Shown below are 9 films that contain palladium with their work function and density of states near the Fermi level. All values were calculated with r2SCAN+SOC using the unnamed plane-wave code. Before these calculations, the structures were relaxed with a different method, r2SCAN.

```
crystal,crystal structure,film,work function (eV),DOS within 0.2 eV of the Fermi level (states/eV per atom)
ThPd(001),Pnma,5.8 Å,3.0,1.40
Ti2Pd(101),I4/mmm,11.8 Å,3.2,0.93
SrPdP(11-20),P6_3/mmc,6.1 Å,3.2,0.86
ThPd2H2(11-20),P6/mmm,9.2 Å,3.9,0.44
ScInPdPt(110),F-43m,6.9 Å,4.2,0.52
PdPtSiGe(010),Pmc2_1,6.1 Å,4.3,0.42
V4Pd5(001),I4/mmm,3.7 Å,4.4,1.11
TaPd8(100),I4/mmm,16.5 Å,4.7,0.79
MgPd2Pt5(100),I4/mmm,7.8 Å,5.0,1.04
```

Among these crystals, the density of states near the Fermi level is highest for ThPd(001) and lowest for PdPtSiGe(010), at 1.40 states/eV per atom and 0.42 states/eV per atom respectively. Knowing the density of states near the Fermi level of a crystal in this table says little about its work function.